## Computed band gap, mean nearest-neighbour distance and net spin moment per atom for crystals that contain oxygen

The table below collects the band gap, mean nearest-neighbour distance and net spin moment per atom for 9 crystals that contain oxygen, computed with r2SCAN+rVV10 in VASP.

```json
[
  {"crystal": "Mn3MoO6", "structure": "R-3", "band gap (eV)": 0.27, "mean nearest-neighbour distance (Å)": 1.965, "net moment per atom (μB)": 1.5},
  {"crystal": "GdAlO3", "structure": "P3m1", "band gap (eV)": 3.02, "mean nearest-neighbour distance (Å)": 1.974, "net moment per atom (μB)": 1.4},
  {"crystal": "NbFePb2O6", "structure": "P4/mmm", "band gap (eV)": 0.00, "mean nearest-neighbour distance (Å)": 2.116, "net moment per atom (μB)": 0.5},
  {"crystal": "Li3Ni3RuO8", "structure": "R-3m", "band gap (eV)": 0.00, "mean nearest-neighbour distance (Å)": 1.959, "net moment per atom (μB)": 0.3},
  {"crystal": "NiSb2O6", "structure": "P-31m", "band gap (eV)": 1.87, "mean nearest-neighbour distance (Å)": 2.006, "net moment per atom (μB)": 0.2},
  {"crystal": "BaSrNiMoO6", "structure": "F-43m", "band gap (eV)": 1.93, "mean nearest-neighbour distance (Å)": 2.109, "net moment per atom (μB)": 0.2},
  {"crystal": "CeRuPO", "structure": "P4/nmm", "band gap (eV)": 0.00, "mean nearest-neighbour distance (Å)": 2.325, "net moment per atom (μB)": 0.2},
  {"crystal": "TiTaO4", "structure": "R-3m", "band gap (eV)": 0.00, "mean nearest-neighbour distance (Å)": 2.072, "net moment per atom (μB)": 0.2},
  {"crystal": "Re2Cl5O4", "structure": "P1", "band gap (eV)": 1.14, "mean nearest-neighbour distance (Å)": 1.960, "net moment per atom (μB)": 0.1}
]
```

Here the band gap doesn't say much about the mean nearest-neighbour distance, and the two don't line up in any clear way.

Calculations like these do not tell us whether every one of these crystals can actually be made, and some exist only on paper.